Results for point defects in crystals that contain magnesium: gap between filled and empty levels and maximum atomic spin moment

Here you find 9 point defects in crystals that contain magnesium. For each of them, the gap between filled and empty levels and maximum atomic spin moment were calculated with PBE+D3 in CP2K 2026.2, and the table shows the results. The crystal structures were relaxed beforehand with PBEsol, a different method from the one used for these calculations.

```
crystal     crystal structure                                                                 defect  gap between filled and empty levels (eV)  max. spin moment of an atom (μB)
CaMgSi2O6                C2/c                                             Cu-doped, cell of 40 atoms                                      2.02                              0.79
Mg3ZnF8                  Immm                              F vacancy (site 2 of 3), cell of 35 atoms                                      0.52                              0.71
Mg3Zn2HgO6                 C2                                              N-doped, cell of 36 atoms                                      0.39                              0.69
Mg2SeS                   R-3m                                             As-doped, cell of 32 atoms                                      0.00                              0.59
Mg4ZnO5                  Immm                                              N-doped, cell of 50 atoms                                      0.21                              0.59
MgSiN2                  I-42d                                           Mg vacancy, cell of 31 atoms                                      0.48                              0.48
MgZnSi2O6                  R3                                             Sb-doped, cell of 40 atoms                                      0.15                              0.40
MgCdSn2O6                  R3                      Cd-on-Sn antisite (site 2 of 2), cell of 40 atoms                                      0.29                              0.29
MgCdF4                   Cmmm  Mg vacancy, +1.5% biaxial strain in the (010) plane, cell of 23 atoms                                      0.00                              0.00
```

Averaged over the 3 crystals that contain silicon, the gap between filled and empty levels comes to 0.88 eV. The other crystals average 0.23 eV. If you compare the maximum atomic spin moment and the gap between filled and empty levels column, you will see that a larger maximum atomic spin moment mostly goes with a larger gap between filled and empty levels. Not every pair fits. Take As-doped Mg2SeS (maximum atomic spin moment 0.59 μB, gap between filled and empty levels 0.00 eV) and the Cd-on-Sn antisite in MgCdSn2O6 (maximum atomic spin moment 0.29 μB, gap between filled and empty levels 0.29 eV): As-doped Mg2SeS has the larger maximum atomic spin moment, yet its gap between filled and empty levels is smaller.